Computed defect formation energy, outward shift of the neighbours and maximum shift of a host atom for hydrogen vacancies

For 8 hydrogen vacancies, the defect formation energy, outward shift of the neighbours and maximum shift of a host atom were calculated with SevenNet-0 using SevenNet, and the results are collected below.

| crystal | crystal structure | defect | defect formation energy (eV) | mean outward shift of neighbours (Å) | max. shift of a host atom (Å) |
|---|---|---|---|---|---|
| AgHF2 | R-3m | H vacancy, cell of 31 atoms | 2.0 | 0.465 | 0.47 |
| Ba3CaH8 | Pm-3m | H vacancy, cell of 47 atoms | 0.2 | −0.018 | 0.23 |
| ScHO2 | Pnma | H vacancy, cell of 31 atoms | 2.4 | 0.164 | 0.17 |
| PbHCl | P6_3/mmc | H vacancy, cell of 23 atoms | −0.5 | 0.163 | 0.16 |
| BaLiH3 | cubic perovskite | H vacancy, cell of 39 atoms | 0.6 | 0.159 | 0.16 |
| Ca2AsH | P4/mmm | H vacancy, cell of 31 atoms | 0.8 | 0.150 | 0.15 |
| NbH2 | fluorite | H vacancy, cell of 23 atoms | −0.2 | −0.083 | 0.08 |
| Si3H | – | H vacancy, sheet, cell of 31 atoms | 0.6 | −0.063 | 0.06 |

In most cases, the larger the outward shift of the neighbours, the larger the maximum shift of a host atom. The H vacancy in PbHCl runs against this trend: its outward shift of the neighbours is larger than that of the H vacancy in Ba3CaH8 (0.163 Å against −0.018 Å), yet its maximum shift of a host atom is smaller (0.16 Å against 0.23 Å). Of all entries, the H vacancy in AgHF2 has the largest maximum shift of a host atom, at 0.47 Å, and the H vacancy in Si3H the smallest maximum shift of a host atom, at 0.06 Å. Each defect is neutral, and its energy assumes that atoms are exchanged with the pure elements.